## Calculated minimum optical phonon frequency and band gap for crystals that contain selenium

The table below lists the minimum optical phonon frequency and band gap of 10 crystals that contain selenium, all calculated with PBEsol+D3(BJ) in SIESTA.

| crystal | structure | min. optical phonon at Γ (cm⁻¹) | band gap (eV) |
|---|---|---|---|
| GaHgSbSe | R3m | 26.28 | 0.000 |
| Zn3HgTe2Se2 | P3m1 | 11.03 | 0.000 |
| Ga2TeSe | R3m | 47.76 | 0.176 |
| Cd2SeS | P-6m2 | 75.54 | 0.292 |
| In4Se3S | P3m1 | 25.21 | 0.450 |
| Cd2HgSeS2 | Cm | 24.06 | 0.490 |
| Bi2SeO2 | I4/mmm | 77.47 | 0.508 |
| Zn3HgSe2S2 | Pmm2 | 19.14 | 0.861 |
| GaSe | P6_3/mmc | 22.59 | 0.865 |
| MgZnSe2 | P6_3mc | 28.04 | 1.833 |

If you take the 3 entries that contain zinc, their band gap averages 0.898 eV. For the others the average is 0.397 eV. There is no clear trend linking minimum optical phonon frequency and band gap among the entries here.